This table covers 11 films with (100) faces. Its columns show the ionisation energy and band gap. Each value is the result of a calculation with HSE06, done in VASP. Before these calculations, the structures had been relaxed with r2SCAN.

| crystal | crystal structure | film | ionisation energy (eV) | band gap (eV) |
|---|---|---|---|---|
| Zn2AgBO4(100) | I-42m | 7.1 Å | 7.364 | 2.13 |
| In3As2P(100) | I-4m2 | 8.5 Å | 5.377 | 1.62 |
| HfNbO4(100) | P-42_1m | 9.6 Å | 4.478 | 0.99 |
| Ag2HgGeSe4(100) | I-42m | 5.9 Å | 6.274 | 1.95 |
| Al2InSb3(100) | I-4m2 | 4.4 Å | 5.388 | 1.88 |
| TiGeO4(100) | I-4m2 | 7.4 Å | 8.415 | 4.62 |
| WO3(100) | P4/ncc | 13.1 Å | 9.729 | 2.32 |
| CdHg4S5(100) | Imm2 | 6.2 Å | 6.186 | 1.89 |
| ThSeO(100) | P4/nmm | 8.0 Å | 5.104 | 2.66 |
| In3SbAsP(100) | Imm2 | 10.9 Å | 5.029 | 1.14 |
| InCd2CuS4(100) | I-42m | 11.3 Å | 5.645 | 1.90 |

TiGeO4(100) has the largest band gap in the table, at 4.62 eV. HfNbO4(100) has the smallest, at 0.99 eV. In most cases, the crystal with the higher ionisation energy also has the larger band gap.

Not every crystal fits. CdHg4S5(100) has a higher ionisation energy than ThSeO(100), 6.186 eV against 5.104 eV. Yet its band gap is smaller, 1.89 eV against 2.66 eV. ThSeO(100) and In3SbAsP(100) have nearly the same ionisation energy, 5.104 eV and 5.029 eV. Their band gap differs clearly, though: 2.66 eV against 1.14 eV.